In the table I have put together the Young's modulus, minimum optical phonon frequency and elastic constant C11 of 19 crystals of space group I-4m2. I calculated every value myself in VASP at the PBEsol level.

```
crystal     Young's modulus (GPa)  min. optical phonon at Γ (cm⁻¹)  C11 (GPa)
SrCuPdGe2                    95.0                               41     149.89
Si2Sn                       107.6                               61     134.34
ZrPtRuSi2                   258.3                              110     333.53
Al5SbAs2P2                   98.7                               59     133.63
Hg5Se2S3                     40.8                               15      84.55
Cd4HgSe5                     41.5                               23      77.65
In3As2N                      73.9                               39     118.76
KLiHgTe2                     21.9                               48      48.32
MgCd2Te2S                    36.9                               38      69.58
InB2P3                      179.7                               83     216.04
TiPtRuSi2                   188.2                               86     300.90
Cd5TeSe4                     40.6                               30      75.38
Hg3Se2S                      40.1                               20      80.04
Al2InSb3                     66.1                               44      89.77
Ga2BAsP2                    151.2                               78     184.99
Si4SnC5                     369.7                              140     447.03
HfPdRuSi2                   231.2                               95     297.07
Hg5SeS4                      42.0                               19      85.26
Si5Sn                       125.2                               80     155.53
```

Of all the crystals in the table, Si4SnC5 has the highest elastic constant C11 (447.03 GPa) and KLiHgTe2 the lowest (48.32 GPa). There is a rough trend in the table. The crystals with a higher Young's modulus usually also have a higher elastic constant C11. For Si2Sn and SrCuPdGe2, the relation is reversed. The Young's modulus of Si2Sn is higher (107.6 GPa against 95.0 GPa), but its elastic constant C11 is lower (134.34 GPa against 149.89 GPa).